Table contents: elastic constant C44, lattice parameter a and elastic constant C12 of 11 crystals of the CsCl type, from PET-MAD-S 1.6 calculations performed with UPET.

\begin{tabular}{lrrr}
\hline
crystal & C44 (GPa) & a (Å) & C12 (GPa) \\
\hline
AlCo & 161.50 & 2.820 & 80.88 \\
AlIr & 133.69 & 2.998 & 136.90 \\
AlRu & 124.05 & 2.981 & 141.78 \\
AlRh & 114.06 & 2.981 & 107.89 \\
ScCu & 43.03 & 3.243 & 57.89 \\
CuHg & 36.99 & 3.188 & 96.55 \\
YAu & 29.43 & 3.599 & 57.43 \\
LaIn & 27.43 & 3.937 & 44.93 \\
ZrNi & 13.81 & 3.195 & 103.59 \\
CsI & 7.01 & 4.600 & 5.35 \\
KBr & 2.62 & 3.985 & 2.97 \\
\hline
\end{tabular}

A larger lattice parameter a is mostly accompanied by a lower elastic constant C44. Compared with ZrNi, YAu has a larger lattice parameter a (3.599 Å against 3.195 Å), while its elastic constant C44 is higher (29.43 GPa against 13.81 GPa).

The lattice parameter a averages 2.945 Å over the 4 entries that contain aluminium and 3.678 Å over all other entries. The lattice parameter a ranges from 2.820 Å for AlCo to 4.600 Å for CsI. The lattice parameter a increases steadily in the series AlCo 2.820 Å, AlRh 2.981 Å, AlIr 2.998 Å.